**Magnesium vacancies in crystals that contain tellurium and their defect formation energy, outward shift of the neighbours and maximum shift of a host atom**

We calculated the defect formation energy, outward shift of the neighbours and maximum shift of a host atom of 7 magnesium vacancies in crystals that contain tellurium with r2SCAN, using VASP 6.6.1, and collected the results in the table.

| crystal | crystal structure | defect | defect formation energy (eV) | mean outward shift of neighbours (Å) | max. shift of a host atom (Å) |
|---|---|---|---|---|---|
| Mg3Te2Se | I-4m2 | Mg vacancy (next to 2 Se and 2 Te), cell of 29 atoms | 4.59 | −0.30 | 0.811 |
| Mg2TeSe | Pmn2_1 | Mg vacancy (next to 1 Se and 3 Te), cell of 31 atoms | 4.37 | −0.31 | 0.766 |
| MgHgTe2 | R3m | Mg vacancy, cell of 27 atoms | 3.87 | −0.20 | 0.295 |
| Mg2CdHgTe4 | Pm | Mg vacancy (site 1 of 2), cell of 31 atoms | 4.02 | −0.19 | 0.289 |
| MgCdTe2 | P3m1 | Mg vacancy, cell of 35 atoms | 4.23 | −0.13 | 0.257 |
| Mg5Te3Se2 | C2/m | Mg vacancy (site 3 of 3), cell of 39 atoms | 3.55 | 0.07 | 0.123 |
| MgTe | P6_422 | Mg vacancy, cell of 23 atoms | 3.78 | 0.03 | 0.090 |

Where the outward shift of the neighbours is larger, the maximum shift of a host atom is usually smaller. One pair that goes against it is the Mg vacancy in Mg3Te2Se (outward shift of the neighbours −0.30 Å, maximum shift of a host atom 0.811 Å) and the Mg vacancy in Mg2TeSe (outward shift of the neighbours −0.31 Å, maximum shift of a host atom 0.766 Å). The Mg vacancy in Mg3Te2Se has the larger outward shift of the neighbours, yet its maximum shift of a host atom is larger. All defects here are neutral. Their energies assume that atoms are exchanged with the pure elements.